Volume per atom, effective hole mass and effective electron mass for crystals that contain lead

For 13 crystals that contain lead, the volume per atom, effective hole mass and effective electron mass were calculated in the unnamed plane-wave code with r2SCAN. The results are tabulated here.

| crystal | structure | volume per atom (Å³) | hole mass (mₑ) | electron mass (mₑ) |
|---|---|---|---|---|
| Cs3Sn2PbBr9 | P-3m1 | 40.32 | 0.098 | 0.2 |
| Cs3RbPb4Br12 | Pm | 37.88 | 1.547 | 0.7 |
| CsRbPb2Cl6 | Pmn2_1 | 32.56 | 1.782 | 0.9 |
| Hg3PbSe4 | P-43m | 31.99 | 1.457 | 0.4 |
| HgPb3Se4 | R-3m | 27.90 | 0.486 | 0.2 |
| Zn2Pb2SeS3 | P3m1 | 27.00 | 0.739 | 0.8 |
| CdPb2SeS2 | P-3m1 | 25.25 | 0.479 | 0.3 |
| CsPbF3 | cubic perovskite | 22.57 | 0.363 | 0.4 |
| MgPbS2 | I4/mcm | 21.95 | 0.329 | 0.3 |
| La2PbO4 | Cmcm | 17.95 | 1.129 | 0.6 |
| Sn9Pb3O16 | C222 | 17.63 | 0.942 | 0.3 |
| HfTiPb2N4 | Cm | 16.95 | 0.786 | 0.5 |
| Si2GePb3C6 | P31m | 14.38 | 0.274 | 0.1 |

Si2GePb3C6 sits at the bottom in volume per atom with 14.38 Å³. Cs3Sn2PbBr9 sits at the top with 40.32 Å³. In this set, the volume per atom is no guide to the effective electron mass.